### Density and density of states near the Fermi level for a set of crystals that contain molybdenum

In this example we computed the density and density of states near the Fermi level of 9 crystals that contain molybdenum. Every calculation used r2SCAN+D3(BJ)-ATM and was run in the unnamed code.

| crystal | density (g/cm³) | DOS within 0.2 eV of the Fermi level (states/eV per atom) |
|---|---|---|
| Pd4Mo (R-3m) | 11.667 | 1.131 |
| NbMo3N4 (P4/mmm) | 8.891 | 0.673 |
| ReMoS4 (Pm) | 6.321 | 0.497 |
| TaWMo2P4 (Pmm2) | 9.654 | 0.417 |
| NaMoSO (R3m) | 5.150 | 0.388 |
| TaMoS4 (P-6m2) | 5.930 | 0.372 |
| MoP (WC type) | 7.380 | 0.368 |
| Hf3MoN4 (Cmmm) | 12.730 | 0.220 |
| MoSi2 (I4/mmm) | 6.365 | 0.070 |

The highest density in the table belonged to Hf3MoN4, with 12.730 g/cm³, and the lowest to NaMoSO, with 5.150 g/cm³. We also compared the density with the density of states near the Fermi level, but in this table the two showed no clear relation. The density alone did not fix the density of states near the Fermi level. For example, ReMoS4 (6.321 g/cm³) and MoSi2 (6.365 g/cm³) were very close in density, but their density of states near the Fermi level values, 0.497 states/eV per atom and 0.070 states/eV per atom, were clearly apart.